Calculated density, mean nearest-neighbour distance and band gap for crystals that contain magnesium

For 9 crystals that contain magnesium, we calculated the density, mean nearest-neighbour distance and band gap with PBEsol, using the unnamed plane-wave code. The results are given below. Unlike the other columns, the mean atomic mass is derived from the formula rather than calculated.

| crystal | structure | density (g/cm³) | mean atomic mass (u) | mean nearest-neighbour distance (Å) | band gap (eV) |
|---|---|---|---|---|---|
| Mg2Cd2HgSe5 | C2 | 5.3 | 86.89 | 2.5902 | 0.9 |
| Mg2Cd6Se5S3 | R3m | 6.1 | 75.88 | 2.7369 | 0.0 |
| MgZr2Ti | P4/mmm | 5.1 | 63.66 | 2.9792 | 0.0 |
| MgCd2O3 | P3m1 | 5.6 | 49.52 | 2.0776 | 0.2 |
| MgNiCu | P3m1 | 6.2 | 48.85 | 2.5393 | 0.0 |
| Mg6GaSb | Pmm2 | 3.2 | 42.16 | 3.0194 | 0.0 |
| CaMg14W | P-6m2 | 2.6 | 35.26 | 3.0072 | 0.0 |
| Mg3In2O5F2 | I4/mmm | 4.4 | 35.05 | 2.0602 | 0.2 |
| MgSi | P-1 | 2.3 | 26.20 | 2.5579 | 0.0 |

The density mostly increases together with the mean atomic mass. Mg2Cd2HgSe5 departs from this trend. Its mean atomic mass is higher than that of MgNiCu (86.89 u against 48.85 u), yet its density is lower (5.3 g/cm³ against 6.2 g/cm³). The volume per atom of Mg2Cd2HgSe5, 27.4 Å³, exceeds that of MgNiCu, 13.0 Å³. This accounts for the lower density of Mg2Cd2HgSe5, even though its atoms are heavier. Separating the 3 crystals that contain cadmium from the rest gives a mean density of 5.7 g/cm³ for this group and 4.0 g/cm³ for the remainder. The density spans from 2.3 g/cm³ for MgSi to 6.2 g/cm³ for MgNiCu.